The table below gives the volume per atom and formation energy of 13 crystals that contain titanium, calculated with PBE in VASP 6.6.1. The column for mean atomic mass follows from each formula alone and is independent of the calculations.

| crystal | volume per atom (Å³) | formation energy (eV/atom) | mean atomic mass (u) |
|---|---|---|---|
| Hf2TiSe6 (Immm) | 22.67 | −0.861 | 97.6 |
| TiTaAl2 (I4/mmm) | 16.41 | −0.334 | 70.7 |
| Ti2Mn2Fe4Ge7 (I4/mmm) | 14.14 | −0.235 | 62.5 |
| Ti2AlAg (P4/mmm) | 16.63 | −0.191 | 57.6 |
| Ti2AlRh (P4/mmm) | 15.59 | −0.522 | 56.4 |
| MgHfTiPbO6 (R3m) | 13.35 | −2.591 | 55.4 |
| Ti2Ni3S2 (R-3m) | 13.64 | −0.435 | 48.0 |
| BaSrTi2O6 (Amm2) | 12.93 | −3.124 | 41.7 |
| Sr2TiNbO6 (P4/mmm) | 12.86 | −3.031 | 41.2 |
| Ti4ZnSiC2 (P-6m2) | 13.43 | −0.711 | 38.6 |
| Ti2NbMoO8 (Pm) | 11.22 | −2.620 | 34.4 |
| TiGe3O8 (Pmmm) | 10.02 | −1.965 | 32.8 |
| Sc2TiAlO6 (P4/mmm) | 10.60 | −2.785 | 26.1 |

The volume per atom ranges from 10.02 Å³ for TiGe3O8 up to 22.67 Å³ for Hf2TiSe6. Crystals with a larger volume per atom tend, on the whole, to have a higher mean atomic mass as well.

Ti4ZnSiC2 and BaSrTi2O6 illustrate an exception: the volume per atom of Ti4ZnSiC2 (13.43 Å³) is larger than that of BaSrTi2O6 (12.93 Å³), but the mean atomic mass of Ti4ZnSiC2 (38.6 u) is lower than that of BaSrTi2O6 (41.7 u). Averaged over the 6 crystals that contain oxygen, the volume per atom is 11.83 Å³. For the remaining crystals the average is 16.07 Å³. The densities are probably slightly low, since PBE usually gives volumes somewhat larger than measured.